Crystals of three elements: computed volumes per atom

Collected here are the volumes per atom of 12 crystals of three elements, as obtained from LDA calculations in VASP 6.6.1. The mean atomic mass in the table is not a result of the calculations but follows from the formula.

```
crystal,structure,volume per atom (Å³),mean atomic mass (u)
GaAsO4,P3_121,13.05,34.77
MgZn3O4,Pm,11.45,35.56
Sc2AlCu,Heusler,17.45,45.11
Zr2CN,P4/mmm,12.09,52.12
Ge2SeS3,P3m1,19.39,53.40
YGa6Fe6,Immm,13.08,64.79
Cs2MnS2,Ibam,30.04,76.98
HfTaSi4,Pmma,15.06,78.63
NdAlGe,I4_1md,21.11,81.28
HfSnN2,Ima2,16.17,81.30
CdSnAs2,I-42d,27.36,95.24
Ge8Pb3C,Pm,23.76,101.22
```

Of all the entries, Cs2MnS2 reaches the largest volume per atom and MgZn3O4 the smallest volume per atom, at 30.04 Å³ and 11.45 Å³ respectively. A tendency can be seen for the mean atomic mass to be higher in crystals whose volume per atom is larger. For Sc2AlCu and YGa6Fe6 the tendency does not hold. With 17.45 Å³, the volume per atom of Sc2AlCu is larger than the 13.08 Å³ of YGa6Fe6, yet its mean atomic mass, 45.11 u, is lower than 64.79 u. Likewise, Ge2SeS3 has a larger volume per atom than HfTaSi4 (19.39 Å³ versus 15.06 Å³), while its mean atomic mass is lower, with 53.40 u for Ge2SeS3 against 78.63 u for HfTaSi4. For GaAsO4, the volume per atom is 13.05 Å³ and the mean atomic mass is 34.77 u. For YGa6Fe6, the volume per atom is nearly the same at 13.08 Å³, while the mean atomic mass is clearly different at 64.79 u.